Calculated values of the band gap, effective electron mass and density are given below for 8 crystals of space group Pmmm. They were obtained with PBE, using VASP 6.6.1.

```
crystal      band gap (eV)  electron mass (mₑ)  density (g/cm³)
Cs2Sn2I3Cl3          0.332               0.089             3.81
Y2ScAl3N6            0.816               0.133             4.65
ScAlIn2N4            0.808               0.137             6.37
Hf3GeO8              1.475               0.340             8.45
Zr3GeO8              1.265               0.348             5.31
RbHf2AlSO5           1.925               0.468             5.84
CsPbIF2              2.940               0.485             5.18
BaSrZrTiO6           2.259               0.639             5.57
```

The largest effective electron mass in the table is found for BaSrZrTiO6 (0.639 mₑ), and the smallest effective electron mass for Cs2Sn2I3Cl3 (0.089 mₑ). The band gap tends to be larger where the effective electron mass is larger.

Comparison of ScAlIn2N4 with Y2ScAl3N6 shows a departure from this pattern. The effective electron mass of ScAlIn2N4 is larger (0.137 mₑ compared with 0.133 mₑ), whereas its band gap is smaller (0.808 eV compared with 0.816 eV). The mean effective electron mass is 0.449 mₑ among the 4 crystals that contain oxygen and 0.211 mₑ among the remaining ones.